### Calculated density of states near the Fermi level, density, Fermi velocity and lattice parameter a of crystals with the Heusler structure

Calculations with MS2 in VASP provide the density of states near the Fermi level, density, Fermi velocity and lattice parameter a of the 10 crystals with the Heusler structure gathered in the table below.

```
crystal  DOS within 0.2 eV of the Fermi level (states/eV per atom)  density (g/cm³)  mean Fermi velocity (×10⁵ m/s)  a (Å)
In2NiSn                                                       0.51            8.216                            5.64  6.904
Li2MgPb                                                       0.25            5.265                            8.68  6.765
ScPt2Sn                                                       0.49           13.196                            6.68  6.533
ScInPt2                                                       0.43           13.187                            7.80  6.519
NiAg2Sn                                                       0.48           10.062                            6.85  6.379
ZrCdCu2                                                       0.34            8.734                            5.72  6.312
Ta2RuRe                                                       0.62           17.183                            4.71  6.308
ZrAlCu2                                                       0.31            6.916                            7.31  6.176
CdNi2Ru                                                       0.86           10.359                            2.58  5.964
NiCu2Sn                                                       0.41            9.622                            7.86  5.946
```

Among these crystals the Fermi velocity is highest for Li2MgPb, at 8.68 ×10⁵ m/s, and lowest for CdNi2Ru, at 2.58 ×10⁵ m/s. The Fermi velocity broadly moves against the density of states near the Fermi level, so that crystals whose density of states near the Fermi level is higher tend to have a Fermi velocity that is lower. A departure from this tendency is seen for ScInPt2 and ZrCdCu2. Of the two, ScInPt2 has the higher density of states near the Fermi level, 0.43 states/eV per atom compared with 0.34 states/eV per atom, whereas its Fermi velocity, 7.80 ×10⁵ m/s, is higher than the 5.72 ×10⁵ m/s of ZrCdCu2. Another departure occurs between NiCu2Sn and ZrAlCu2. Here NiCu2Sn combines the higher density of states near the Fermi level, 0.41 states/eV per atom as against 0.31 states/eV per atom, with a Fermi velocity of 7.86 ×10⁵ m/s that is higher than that of ZrAlCu2 (7.31 ×10⁵ m/s).